### Lattice parameter a, density and minimum direct gap calculated for crystals with the cubic perovskite structure that contain fluorine

We calculated the lattice parameter a, density and minimum direct gap of 10 crystals with the cubic perovskite structure that contain fluorine with r2SCAN in the unnamed code. The table gives the values.

| crystal | a (Å) | density (g/cm³) | minimum direct gap (eV) |
|---|---|---|---|
| CsPbF3 | 4.83 | 5.84 | 3.18 |
| RbCaF3 | 4.45 | 3.44 | 7.56 |
| CsZnF3 | 4.22 | 5.65 | 5.32 |
| ZnTlF3 | 4.12 | 7.75 | 4.50 |
| RbZnF3 | 4.11 | 4.98 | 6.22 |
| KZnF3 | 4.05 | 4.05 | 6.61 |
| ZnAgF3 | 3.98 | 6.04 | 2.92 |
| BaLiF3 | 3.98 | 5.29 | 7.40 |
| KMgF3 | 3.98 | 3.17 | 8.61 |
| NaMgF3 | 3.89 | 2.95 | 7.52 |

Of the crystals in the table, KMgF3 had the largest minimum direct gap, at 8.61 eV, and ZnAgF3 the smallest minimum direct gap, at 2.92 eV. On the whole, the minimum direct gap was smaller where the density was higher, although the tendency was not strict. RbCaF3 did not follow this tendency. Its density was higher than that of NaMgF3 (3.44 g/cm³ against 2.95 g/cm³), yet its minimum direct gap was larger, at 7.56 eV against 7.52 eV. Splitting the table gave a mean minimum direct gap of 5.11 eV for the 5 crystals that contain zinc and of 6.85 eV for the rest. The minimum direct gap decreased step by step along KZnF3 6.61 eV, RbZnF3 6.22 eV, CsZnF3 5.32 eV, where only one element changed, going down its group.